# Calculated minimum direct gaps of crystals that contain gallium

This table covers 11 crystals that contain gallium. Its columns give the minimum direct gaps, computed with r2SCAN+D3(BJ) using GPAW. Before these calculations, the crystal structures had been relaxed. The method for that was PBEsol. The mean atomic mass is not a calculated result. It follows directly from the formula.

| crystal | structure | minimum direct gap (eV) | mean atomic mass (u) |
|---|---|---|---|
| GaBP2 | P-4m2 | 0.933 | 36 |
| AlGaIn2O6 | P-6m2 | 2.771 | 42 |
| K2GaAgCl6 | Fm-3m | 1.183 | 47 |
| AlGa2As3 | Imm2 | 1.432 | 65 |
| Al2Ga2SbAs3 | Amm2 | 0.745 | 67 |
| AlGa2P3 | I-4m2 | 2.107 | 43 |
| AlGaInN3 | P3m1 | 0.837 | 42 |
| GaInAs2 | R3m | 0.149 | 84 |
| GaAlN2 | Pmc2_1 | 3.670 | 31 |
| Ga6As5P | P3m1 | 1.067 | 69 |
| GaAlN2 | P-4m2 | 3.493 | 31 |

The minimum direct gap and the mean atomic mass tend to go opposite ways. A larger minimum direct gap usually comes with a lower mean atomic mass. There can be exceptions. AlGa2As3 and AlGaInN3 break the pattern. The minimum direct gap of AlGa2As3 is larger: 1.432 eV against 0.837 eV. But its mean atomic mass is higher: 65 u against 42 u. Take the 3 crystals that contain nitrogen as one group. Their minimum direct gap averages 2.667 eV. Everything else averages 1.298 eV.